# Volume per atom, effective hole mass and band gap of crystals that contain oxygen, calculated values

Using VASP 6.6.1 with r2SCAN, the volume per atom, effective hole mass and band gap were calculated for 11 crystals that contain oxygen, and the results are collected below.

| crystal | volume per atom (Å³) | hole mass (mₑ) | band gap (eV) |
|---|---|---|---|
| Mg2ZnCd5O8 (Cm) | 14.55 | 0.677 | 0.9 |
| Hf2TiO6 (P-3m1) | 10.18 | 0.700 | 2.3 |
| LaHfNO2 (Pmma) | 14.00 | 0.637 | 1.7 |
| GeSnO4 (P2_1/c) | 10.68 | 1.441 | 1.8 |
| La2LuAlO6 (C2/m) | 12.76 | 1.381 | 4.3 |
| ZrHfO4 (P-42_1m) | 12.64 | 1.939 | 4.3 |
| Si3Ge2O10 (Imm2) | 22.61 | 2.111 | 5.4 |
| Y2O3 (P-3m1) | 13.54 | 0.936 | 4.7 |
| Li2Ta4O11 (R-3c) | 12.06 | 1.375 | 3.9 |
| CdGe2SnO7 (C2) | 12.96 | 2.331 | 2.6 |
| TaInPb2O6 (I4/m) | 13.71 | 0.998 | 2.8 |

Among the crystals listed, Si3Ge2O10 has the largest volume per atom (22.61 Å³) and Hf2TiO6 the smallest (10.18 Å³). No clear relation between effective hole mass and volume per atom is evident in this table.